### Overview of point defects in crystals that contain antimony with calculated change in volume per atom, maximum gap near the Fermi level and distance to the site's neighbours

The values in this table come from r2SCAN+rVV10 calculations in VASP and cover the change in volume per atom, maximum gap near the Fermi level and distance to the site's neighbours of 9 point defects in crystals that contain antimony.

```json
[
  {"crystal": "Sb2Te2S", "crystal structure": "R3m", "defect": "12.5% Bi, +1.2% biaxial strain in the (0001) plane", "change in volume (%)": 1.2, "max. gap near the Fermi level (eV)": 0.6, "mean distance to neighbours (Å)": 3.16},
  {"crystal": "GeSb2Te4", "crystal structure": "R3m", "defect": "Sn-doped, cell of 28 atoms", "change in volume (%)": -1.0, "max. gap near the Fermi level (eV)": 0.3, "mean distance to neighbours (Å)": 3.09},
  {"crystal": "SnSb2Te4", "crystal structure": "R-3m", "defect": "25% Ga", "change in volume (%)": -2.5, "max. gap near the Fermi level (eV)": 0.3, "mean distance to neighbours (Å)": 3.04},
  {"crystal": "Sn2Sb2Te4S", "crystal structure": "P-3m1", "defect": "Ge-doped, cell of 36 atoms", "change in volume (%)": -1.8, "max. gap near the Fermi level (eV)": 0.3, "mean distance to neighbours (Å)": 3.04},
  {"crystal": "SbSeI", "crystal structure": "Pnma", "defect": "Br-doped, cell of 24 atoms", "change in volume (%)": 1.3, "max. gap near the Fermi level (eV)": 1.3, "mean distance to neighbours (Å)": 2.98},
  {"crystal": "ScGe2SbTe5", "crystal structure": "P3m1", "defect": "20% Cl", "change in volume (%)": -0.5, "max. gap near the Fermi level (eV)": 0.6, "mean distance to neighbours (Å)": 2.97},
  {"crystal": "BiSb3Se6", "crystal structure": "R3m", "defect": "Ge-doped, cell of 30 atoms", "change in volume (%)": -2.0, "max. gap near the Fermi level (eV)": 0.2, "mean distance to neighbours (Å)": 2.83},
  {"crystal": "SnSb2Te2Se2", "crystal structure": "R3m", "defect": "As-doped, cell of 28 atoms", "change in volume (%)": -2.7, "max. gap near the Fermi level (eV)": 0.4, "mean distance to neighbours (Å)": 2.76},
  {"crystal": "CaSb2O6", "crystal structure": "P-31m", "defect": "16.7% N", "change in volume (%)": 2.1, "max. gap near the Fermi level (eV)": 1.8, "mean distance to neighbours (Å)": 2.07}
]
```

The largest maximum gap near the Fermi level belongs to CaSb2O6 with 16.7% N (1.8 eV), the smallest to Ge-doped BiSb3Se6 (0.2 eV). In general, the maximum gap near the Fermi level rises with the change in volume per atom, although not in every case. Sn-doped GeSb2Te4 departs from this tendency: its change in volume per atom is larger than that of As-doped SnSb2Te2Se2 (-1.0 % against -2.7 %), yet its maximum gap near the Fermi level is smaller (0.3 eV against 0.4 eV). Among the 6 crystals that contain tellurium, the mean maximum gap near the Fermi level is 0.4 eV, against 1.1 eV for all other entries.